A table of films with (11-20) faces that contain phosphorus with their electron affinity, ionisation energy and mean nearest-neighbour distance

We consider 12 films with (11-20) faces that contain phosphorus. Their electron affinity, ionisation energy and mean nearest-neighbour distance, given in the table, are results of PBEsol calculations carried out in SIESTA.

| crystal | crystal structure | film | electron affinity (eV) | ionisation energy (eV) | mean nearest-neighbour distance (Å) |
|---|---|---|---|---|---|
| Cs2TiPCl(11-20) | P-6m2 | 6.4 Å | 2.37 | 2.542 | 2.957 |
| RbBa2PCl2(11-20) | P-6m2 | 4.5 Å | 1.23 | 2.557 | 3.031 |
| CaIn2P2(11-20) | P6_3/mmc | 8.0 Å | 3.42 | 3.756 | 2.585 |
| Zn2Si2BiAsP2(11-20) | – | 8 Å, Bi at the surface | 4.00 | 4.032 | 2.370 |
| Zn2Si2SbAsP2(11-20) | – | 8 Å, Sb at the surface | 4.60 | 4.681 | 2.346 |
| TlSbPBr(11-20) | R3m | 4.0 Å | 3.67 | 4.695 | 2.742 |
| In2SbP(11-20) | R3m | 6.7 Å | 4.44 | 4.760 | 2.629 |
| ZnSiAsP(11-20) | – | 8 Å, As at the surface | 4.67 | 4.946 | 2.321 |
| GaInP2(11-20) | P3m1 | 10.0 Å | 3.81 | 5.179 | 2.405 |
| Ga2PN(11-20) | R3m | 5.3 Å | 4.49 | 5.184 | 2.028 |
| Zn2PI(11-20) | P3m1 | 6.0 Å | 3.22 | 5.388 | 2.381 |
| ZnCdPF(11-20) | P-6m2 | 4.0 Å | 3.80 | 5.422 | 2.285 |

A higher ionisation energy is generally accompanied by a smaller mean nearest-neighbour distance in this table. The tendency does not hold in every case. Compare In2SbP(11-20) and Zn2Si2BiAsP2(11-20): the former has the higher ionisation energy (4.760 eV against 4.032 eV), but its mean nearest-neighbour distance is larger (2.629 Å against 2.370 Å). Of the crystals in the table, ZnCdPF(11-20) has the highest ionisation energy, at 5.422 eV, and Cs2TiPCl(11-20) the lowest, at 2.542 eV.